## Screening of crystals that contain tantalum: elastic constant C11, bulk modulus, Fermi velocity and Young's modulus

Calculations with PBEsol in the unnamed code provided the elastic constant C11, bulk modulus, Fermi velocity and Young's modulus of 10 crystals that contain tantalum, which are presented in the following table.

```
crystal  structure  C11 (GPa)  bulk modulus (GPa)  mean Fermi velocity (×10⁵ m/s)  Young's modulus (GPa)
TaNi        P4/nmm        298                 230                           4.344                 231.71
TaMoN2       P-6m2        639                 365                           4.905                 507.54
TaPt        P4/nmm        313                 254                           5.170                 238.98
Ta3Nb        Fm-3m        284                 202                           5.658                 170.51
TaRh        P4/mmm        428                 261                           6.268                 254.47
TaAs     rock salt        402                 170                           6.272                 129.80
TaPt        P4/mmm        504                 272                           6.312                 338.18
TaIr        P4/mmm        490                 299                           6.476                 321.21
TaP      rock salt        479                 199                           7.343                 214.48
TaN      rock salt        784                 359                           9.732                 348.21
```

The Young's modulus ranges from 129.80 GPa for TaAs to 507.54 GPa for TaMoN2. On the whole, a higher Young's modulus is accompanied by a higher bulk modulus. TaPt (P4/mmm) and TaIr go against this tendency. TaPt (P4/mmm) has the higher Young's modulus of the two (338.18 GPa against 321.21 GPa). Yet its bulk modulus is lower: 272 GPa against 299 GPa. Along the series TaN 348.21 GPa, TaP 214.48 GPa, TaAs 129.80 GPa, in which one element moves down a group of the periodic table, the Young's modulus falls at each step.